Change in volume per atom and distance to the site's neighbours for point defects in crystals that contain mercury

This section collects change in volume per atom and distance to the site's neighbours for 9 point defects in crystals that contain mercury. All values are my own PBE results from VASP 6.6.1.

| crystal | crystal structure | defect | change in volume (%) | mean distance to neighbours (Å) |
|---|---|---|---|---|
| ZnHg2SeS2 | P3m1 | 25% Br | 6.0 | 2.973 |
| ZnHg2Te3 | Imm2 | Al-doped, cell of 30 atoms | 0.9 | 2.685 |
| HgTe | zinc blende | 12.5% Bi | 0.9 | 2.867 |
| CdHgS2 | P3m1 | Se-doped, cell of 36 atoms | 0.7 | 2.681 |
| Zn5HgTe4Se2 | P3m1 | 8.33% Sb | −0.7 | 2.614 |
| Mg2Hg2SeS3 | P3m1 | 12.5% Al | −0.8 | 2.315 |
| CsHgF3 | cubic perovskite | Ca-doped, cell of 35 atoms | −0.9 | 2.276 |
| Cd3Hg4Te7 | R3m | 14.3% P | −4.7 | 2.639 |
| CdHgSeS | R3m | 25% Cu | −5.0 | 2.402 |

The change in volume per atom ranges from −5.0 % for CdHgSeS with 25% Cu to 6.0 % for ZnHg2SeS2 with 25% Br. As a rule, a larger distance to the site's neighbours goes with a larger change in volume per atom in this table, with some exceptions.

Cd3Hg4Te7 with 14.3% P and Mg2Hg2SeS3 with 12.5% Al go against this: Cd3Hg4Te7 with 14.3% P has the larger distance to the site's neighbours of the two (2.639 Å against 2.315 Å), yet its change in volume per atom is smaller (−4.7 % against −0.8 %). Taking only the 3 crystals that contain cadmium, the mean change in volume per atom is −3.0 %, compared with 0.9 % for all other entries.